## Calculated surface energy, electron affinity and minimum direct gap of films that contain phosphorus

Here we look at 8 films that contain phosphorus. For each one, the surface energy, electron affinity and minimum direct gap were calculated with r2SCAN, using VASP.

\begin{tabular}{lrrrrr}
\hline
crystal & crystal structure & film & surface energy (J/m²) & electron affinity (eV) & minimum direct gap (eV) \\
\hline
Ag3PS4(100) & Pmn2\_1 & 7.5 Å & 0.3 & 3.45 & 2.5 \\
KZnP(11-20) & P6\_3/mmc & 8.1 Å & 0.6 & 2.12 & 1.8 \\
Ga5As2P3(100) & C2 & 13.1 Å & 1.3 & 3.75 & 1.4 \\
In3As2P(100) & Imm2 & 8.5 Å & 0.6 & 3.94 & 1.3 \\
AlTlAsP(11-20) & P3m1 & 6.2 Å & 0.5 & 4.70 & 1.1 \\
CdP2(010) & Pna2\_1 & 8.2 Å & 0.8 & 4.11 & 1.0 \\
AlInP2(11-20) & R3m & 6.0 Å & 0.9 & 4.74 & 1.0 \\
In3SbP2(010) & Imm2 & 12.9 Å & 0.7 & 4.03 & 0.8 \\
\hline
\end{tabular}

The largest minimum direct gap in this table is that of Ag3PS4(100), 2.5 eV, while the smallest is that of In3SbP2(010), 0.8 eV. As a rule, crystals with a larger electron affinity have a smaller minimum direct gap, though there are exceptions. Not every pair follows this. The minimum direct gap of AlTlAsP(11-20) (1.1 eV) is larger than that of In3SbP2(010) (0.8 eV), even though AlTlAsP(11-20) has a larger electron affinity, 4.70 eV against 4.03 eV. The mean minimum direct gap is 1.0 eV for the 3 crystals that contain indium, and 1.6 eV for those that do not.